Minimum direct gap, effective electron mass, volume per atom and density of crystals that contain phosphorus

The minimum direct gap, effective electron mass, volume per atom and density of 10 crystals that contain phosphorus, calculated at the PBE level with VASP, are listed in the table.

\begin{tabular}{lrrrrr}
\hline
crystal & structure & minimum direct gap (eV) & electron mass (mₑ) & volume per atom (Å³) & density (g/cm³) \\
\hline
Rb6SbPTe8 & Amm2 & 0.4 & 0.71 & 44.650 & 3.92 \\
K4BeP2 & R-3m & 1.2 & 0.30 & 32.722 & 1.65 \\
GaIn4P5 & I-4m2 & 0.5 & 0.05 & 25.270 & 4.49 \\
Al3In3AsP5 & Pmm2 & 1.2 & 0.13 & 23.880 & 3.80 \\
Al4In3As2P5 & Cm & 1.1 & 0.11 & 23.775 & 3.78 \\
AlGa2In3P6 & P31m & 0.8 & 0.11 & 23.570 & 4.09 \\
Ba2TaPS6 & R-3 & 0.7 & 0.15 & 23.145 & 4.87 \\
Ga4As3P & P-43m & 0.5 & 0.03 & 22.973 & 4.83 \\
Al2Ga2BP5 & R3m & 0.8 & 0.22 & 19.054 & 3.13 \\
Sc2P3H3O9 & P6\_3/m & 4.7 & 1.97 & 14.427 & 2.23 \\
\hline
\end{tabular}

Among the crystals listed, Ba2TaPS6 exhibits the highest density, at 4.87 g/cm³, while K4BeP2 exhibits the lowest, at 1.65 g/cm³. In most cases, the minimum direct gap is smaller where the density is higher. This tendency is not followed by Ba2TaPS6 and Rb6SbPTe8. Although the density of Ba2TaPS6 is higher (4.87 g/cm³ against 3.92 g/cm³), its minimum direct gap of 0.7 eV is larger than the 0.4 eV of Rb6SbPTe8.